For 15 crystals of space group P4/mmm, the mean nearest-neighbour distances were calculated with LDA in VASP and collected in the table below. The mean atomic mass was not a calculated result. It followed directly from the chemical formula. These calculations gave no evidence on whether all the crystals can be made, and some are known only on paper.

\begin{tabular}{lrr}
\hline
crystal & mean nearest-neighbour distance (Å) & mean atomic mass (u) \\
\hline
LaY2BiSe4 & 2.93 & 105.20 \\
TiTaGe2 & 2.74 & 93.52 \\
Al2PtRh & 2.59 & 87.99 \\
VW2MoSi8 & 2.55 & 61.60 \\
Al2NiRu & 2.51 & 53.43 \\
NbCo6Mo & 2.48 & 67.81 \\
FeCo2Cu & 2.44 & 59.31 \\
Fe4Co3Pd & 2.41 & 63.32 \\
NaBr2F & 2.39 & 50.45 \\
ZrTiPb2O6 & 2.12 & 64.95 \\
Ba2CuHgO4 & 2.12 & 75.35 \\
ZrTiGe2O6 & 2.08 & 38.03 \\
MgZn2CdO4 & 2.08 & 41.43 \\
Sr2TiMnO6 & 2.04 & 37.40 \\
Mg2TiMnO6 & 1.97 & 24.74 \\
\hline
\end{tabular}

A larger mean nearest-neighbour distance mostly went together with a higher mean atomic mass. The tendency did not hold for Al2NiRu and Ba2CuHgO4. With a larger mean nearest-neighbour distance (2.51 Å against 2.12 Å), Al2NiRu nevertheless had the lower mean atomic mass of the two (53.43 u against 75.35 u). Of the crystals listed, LaY2BiSe4 had the largest mean nearest-neighbour distance, 2.93 Å, and Mg2TiMnO6 had the smallest mean nearest-neighbour distance, 1.97 Å.